Formation energy and density across crystals that contain platinum

The table lists the formation energy and density of 12 crystals that contain platinum, calculated with vdW-DF-C09 in SIESTA.

```
crystal             formation energy (eV/atom)  density (g/cm³)
Ti2Al6CuPt3 (Cmmm)                       -0.66             8.53
CoPtSeO (R3m)                            -0.33            10.55
PtIr2RuSi4 (Pm)                          -0.65            11.56
PtSn4 (Ccce)                             -0.30             9.18
Sr2PtS2O2 (Imm2)                         -1.70             5.95
Ni3Pt3As2 (P-4m2)                        -0.01            13.87
Pd3PtIr2Ge3 (Pm)                         -0.30            13.63
Pt2RhTe6 (C2/m)                          -0.28             9.38
Al3NiPtRh (P3m1)                         -0.84             9.07
PtSe2 (CdI2 type)                        -0.30             9.52
NiPtIr2Si4 (Pm)                          -0.64            11.10
Ni3Pt3P2 (P-4m2)                         -0.10            13.32
```

The density ranges from 5.95 g/cm³ for Sr2PtS2O2 to 13.87 g/cm³ for Ni3Pt3As2. The table shows a tendency for formation energy and density to increase together: where the formation energy is higher, the density is mostly higher. PtSn4 and PtIr2RuSi4 run against this tendency. The formation energy of PtSn4 is higher (-0.30 eV/atom against -0.65 eV/atom), yet its density is lower (9.18 g/cm³ against 11.56 g/cm³). Averaged over the 3 crystals that contain iridium, the density is 12.10 g/cm³. For the remaining crystals the mean is 9.93 g/cm³.

Calculations of this kind do not establish whether all of these crystals can be made, and some of them exist only on paper.